Zirconium vacancies compared by maximum shift of a host atom, defect formation energy and outward shift of the neighbours

This table covers 12 zirconium vacancies. Its columns give the maximum shift of a host atom, defect formation energy and outward shift of the neighbours, computed with SevenNet-l3i5 using SevenNet 0.13.0.

| crystal | crystal structure | defect | max. shift of a host atom (Å) | defect formation energy (eV) | mean outward shift of neighbours (Å) |
|---|---|---|---|---|---|
| ZrAlWC | P-6m2 | Zr vacancy, cell of 31 atoms | 0.079 | 3.17 | −0.003 |
| ZrHf2C3 | P-3m1 | Zr vacancy, cell of 23 atoms | 0.078 | 8.20 | 0.078 |
| ZrTiN2 | R-3m | Zr vacancy, cell of 27 atoms | 0.092 | 2.53 | 0.080 |
| Zr2HfCN2 | P-3m1 | Zr vacancy, cell of 23 atoms | 0.097 | 4.80 | 0.083 |
| ZrV2 | cubic Laves | Zr vacancy, cell of 23 atoms | 0.159 | 3.15 | 0.085 |
| Zr3NbN4 | Cmmm | Zr vacancy (site 1 of 2), cell of 31 atoms | 0.164 | 2.68 | 0.088 |
| ScZr2InN4 | R3m | Zr vacancy (site 2 of 2), cell of 31 atoms | 0.123 | 3.18 | 0.111 |
| ZrHfO4 | Cmmm | Zr vacancy, cell of 23 atoms | 0.200 | 15.99 | 0.192 |
| Zr2SiGeO8 | I-4 | Zr vacancy (site 2 of 2), cell of 23 atoms | 0.465 | 15.99 | 0.217 |
| Zr3TiO8 | I-42m | Zr vacancy (8-fold site), cell of 23 atoms | 0.445 | 15.49 | 0.242 |
| ZrO2 | Pca2_1 | Zr vacancy, cell of 23 atoms | 0.803 | 5.26 | 0.263 |
| Zr2HfTiO8 | I-42m | Zr vacancy, cell of 23 atoms | 0.427 | 15.47 | 0.289 |

In the table, the Zr vacancy in Zr2HfTiO8 has the largest outward shift of the neighbours. That value is 0.289 Å. At the other end sits the Zr vacancy in ZrAlWC, with −0.003 Å. Put the outward shift of the neighbours next to the maximum shift of a host atom. Where the outward shift of the neighbours is larger, the maximum shift of a host atom is mostly larger as well. Not every pair follows this. For the Zr vacancy in Zr2HfTiO8, the outward shift of the neighbours is 0.289 Å, above the 0.217 Å of the Zr vacancy in Zr2SiGeO8. But the maximum shift of a host atom of the Zr vacancy in Zr2HfTiO8 is 0.427 Å, which is smaller than the 0.465 Å of the Zr vacancy in Zr2SiGeO8. Group the crystals. The 5 that contain oxygen have a mean outward shift of the neighbours of 0.241 Å. The remaining ones have a mean of 0.075 Å. The defects here are neutral. Their energies are for atoms exchanged with the pure elements.